Using rev-vdW-DF2 in CP2K, effective electron mass and band gap were calculated for 10 crystals that contain cadmium, and the table gives the results.

| crystal | structure | electron mass (mₑ) | band gap (eV) |
|---|---|---|---|
| Cd3TeSeS | Imm2 | 0.04 | 0.31 |
| BaCdTeO | Cmcm | 0.15 | 0.77 |
| Zn3CdTe4 | P-43m | 0.06 | 0.83 |
| Zn2Cd2SeS3 | P3m1 | 0.11 | 0.93 |
| CdZnS2 | P-4m2 | 0.13 | 1.21 |
| ZnCdAs2S6 | C2 | 0.22 | 1.29 |
| ZnCdAsPS6 | P1 | 0.26 | 1.46 |
| Mg3CdSe4 | P-43m | 0.15 | 1.70 |
| Ca2CdC3N6 | C2/m | 0.94 | 2.81 |
| CdF2 | fluorite | 0.37 | 2.85 |

Looking at the effective electron mass alone, the range runs from 0.04 mₑ for Cd3TeSeS to 0.94 mₑ for Ca2CdC3N6. In most cases, the band gap is larger where the effective electron mass is larger. Against the trend, the band gap of BaCdTeO (0.77 eV) is smaller than that of Zn2Cd2SeS3 (0.93 eV), even though the effective electron mass of BaCdTeO is larger, 0.15 mₑ against 0.11 mₑ. For the 3 crystals that contain tellurium, the mean effective electron mass comes to 0.08 mₑ. The other crystals give a mean of 0.31 mₑ.